## Computed minimum optical phonon frequency, bulk modulus, elastic constant C13 and longitudinal speed of sound for crystals of space group P3m1

Listed below are 8 crystals of space group P3m1 together with their minimum optical phonon frequency, bulk modulus, elastic constant C13 and longitudinal speed of sound. These values were obtained from calculations with PET-OMat-S performed in UPET.

```
crystal   min. optical phonon at Γ (cm⁻¹)  bulk modulus (GPa)  C13 (GPa)  longitudinal speed of sound (km/s)
ZnCdTe2                              33.9                37.4      21.26                               3.295
Ni2AgIr3                             39.1               224.6     133.49                               4.627
Ta3NbN2                              47.2               244.8     196.20                               5.107
In2CS                                68.9                62.3      25.25                               4.488
AlCoIr2                              82.5               223.5     106.73                               5.228
EuGeN2                               93.8                83.5      82.46                               3.940
Al4PN3                              120.9               142.2      91.44                               9.141
MnCrGeP                             166.7               113.5      84.96                               5.740
```

Of the crystals in the table, MnCrGeP had the highest minimum optical phonon frequency, at 166.7 cm⁻¹, and ZnCdTe2 the lowest, at 33.9 cm⁻¹. In most cases, a higher longitudinal speed of sound was accompanied by a higher minimum optical phonon frequency. A comparison of Ta3NbN2 and EuGeN2 gave a contrary result: Ta3NbN2 had a higher longitudinal speed of sound (5.107 km/s, against 3.940 km/s for EuGeN2), but its minimum optical phonon frequency was lower (47.2 cm⁻¹, against 93.8 cm⁻¹).